**Calculated band gap on the k-point mesh and net spin moment per atom of crystals that contain strontium**

Calculations with r2SCAN in VASP 6.6.1 have given us the band gap on the k-point mesh and net spin moment per atom of 8 crystals that contain strontium, which are set out in the table below. The structures used here were relaxed beforehand with PBE+U. A gap below 0.1 eV counts as zero. Unlike the other columns, the mean atomic mass was not calculated but taken from the formula of each crystal.

| crystal | structure | gap on the k-point mesh (eV) | mean atomic mass (u) | net moment per atom (μB) |
|---|---|---|---|---|
| Sr3V4O9 | C2 | 0.43 | 38.2 | 0.5 |
| SrFePdF6 | P-31c | 0.00 | 40.4 | 0.4 |
| SrLa2NiO5 | I4/mcm | 1.14 | 56.0 | 0.2 |
| Sr4V3TlO12 | I4/mmm | 0.31 | 45.0 | 0.1 |
| BaSr3VO6 | R-3c | 0.45 | 49.7 | 0.1 |
| SrNiCO4 | Ccc2 | 1.64 | 31.8 | 0.0 |
| Sr3CrO4F | I4/mcm | 1.20 | 44.2 | 0.0 |
| Sr2VCrO6 | Fm-3m | 0.61 | 37.4 | 0.0 |

Looking across the table, the band gap on the k-point mesh and the net spin moment per atom mostly move in opposite directions, so that a larger band gap on the k-point mesh usually comes with a smaller net spin moment per atom. The comparison between SrLa2NiO5 and Sr4V3TlO12 runs the other way. Although the band gap on the k-point mesh of SrLa2NiO5 is larger, at 1.14 eV against 0.31 eV, its net spin moment per atom is larger, at 0.2 μB against 0.1 μB.